Table of calculated substitution energy, change in volume per atom and distance to the site's neighbours for point defects in crystals that contain tellurium

The table lists the calculated substitution energy, change in volume per atom and distance to the site's neighbours of 18 point defects in crystals that contain tellurium. All values were obtained with PBEsol in the unnamed code.

```
crystal     crystal structure                                                             defect  substitution energy (eV)  change in volume (%)  mean distance to neighbours (Å)
SrGa2Te4                 Cccm                                         Ba-doped, cell of 28 atoms                     -0.27                 1.552                             3.50
SrTe                rock salt                                         Hg-doped, cell of 32 atoms                      4.33                -1.183                             3.18
Mg2InAgTe4              I-42m                                         Pb-doped, cell of 40 atoms                      1.00                 1.041                             2.99
Cd2TeSe                  P3m1                                         Bi-doped, cell of 32 atoms                      1.87                 2.177                             2.97
ZnCd2Te3                 Imm2                                         In-doped, cell of 30 atoms                      0.97                 2.646                             2.91
PbTe                rock salt                                          V-doped, cell of 32 atoms                      1.50                -1.864                             2.89
ZrTe                  WC type                                         Ta-doped, cell of 36 atoms                      2.27                -0.665                             2.85
Mg4TeS3                    Pm                                         Bi-doped, cell of 32 atoms                      2.34                 0.240                             2.84
MgTe                NiAs type                                         Se-doped, cell of 48 atoms                     -0.62                -0.868                             2.83
Zn4CdTe4Se               Imm2                                         Hg-doped, cell of 50 atoms                      0.60                 0.087                             2.73
Cd4TeS3                  R-3m                                         In-doped, cell of 32 atoms                     -0.10                 0.389                             2.71
CdCu2SiTe4              I-42m                                         Bi-doped, cell of 32 atoms                      1.17                 0.459                             2.68
GaCuTe2                 I-42d  Zn-doped, +2% biaxial strain in the (001) plane, cell of 32 atoms                      0.24                 1.260                             2.65
CdHgTeS                   R3m                                         Se-doped, cell of 28 atoms                     -0.43                -1.410                             2.63
Ga2TeS2                I4_1md                                         Sb-doped, cell of 40 atoms                      1.26                -0.215                             2.62
Zn2CdTe3               P6_3mc                                         Cu-doped, cell of 36 atoms                      1.11                -1.051                             2.57
ZnTe                 wurtzite                                         Ni-doped, cell of 36 atoms                      1.48                -1.188                             2.50
Re3SnTe4S4                R3m                                          P-doped, cell of 48 atoms                      0.77                 0.025                             2.38
```

With 4.33 eV, Hg-doped SrTe has the highest substitution energy of all crystals in the table, whereas the substitution energy of Se-doped MgTe is lowest, at -0.62 eV. A systematic dependence of the substitution energy on the distance to the site's neighbours cannot be identified from these data. A similar distance to the site's neighbours does not imply a similar substitution energy, as the comparison of Bi-doped Mg4TeS3 (2.84 Å, 2.34 eV) with Se-doped MgTe (2.83 Å, -0.62 eV) shows.